### Calculated longitudinal speed of sound, Debye temperature and Young's modulus for crystals that contain sodium

In this section we look at 8 crystals that contain sodium, whose longitudinal speed of sound, Debye temperature and Young's modulus were calculated with SevenNet-0 in SevenNet 0.13.0 and are given in the table below. Unlike the other columns, the mean atomic mass is not calculated but simply read off from the formula.

| crystal | mean atomic mass (u) | longitudinal speed of sound (km/s) | elastic Debye temperature (K) | Young's modulus (GPa) |
|---|---|---|---|---|
| NaNO3 (R-3c) | 17 | 4.5 | 332 | 31.2 |
| Na2CrCoO4 (P-3m1) | 28 | 5.6 | 449 | 98.6 |
| RbNaBeF4 (P6_3) | 28 | 3.7 | 249 | 26.2 |
| Rb3NaMg4F12 (Im-3m) | 30 | 5.6 | 444 | 95.1 |
| Na2ZnGeO4 (C222_1) | 31 | 5.1 | 345 | 60.9 |
| Na2NbSbO6 (Fm-3m) | 36 | 8.0 | 643 | 241.8 |
| NaLiCuW2O8 (P1) | 45 | 4.2 | 330 | 84.0 |
| Na2PrTe2F (Cmmm) | 77 | 3.5 | 204 | 38.9 |

We can see a general tendency here: where the Debye temperature is higher, the longitudinal speed of sound is mostly higher as well. If we separate out the 5 crystals that contain oxygen, their mean Debye temperature comes to 420 K, compared with 299 K for the others. In the table, Na2NbSbO6 has the highest Debye temperature and Na2PrTe2F the lowest, with values of 643 K and 204 K respectively.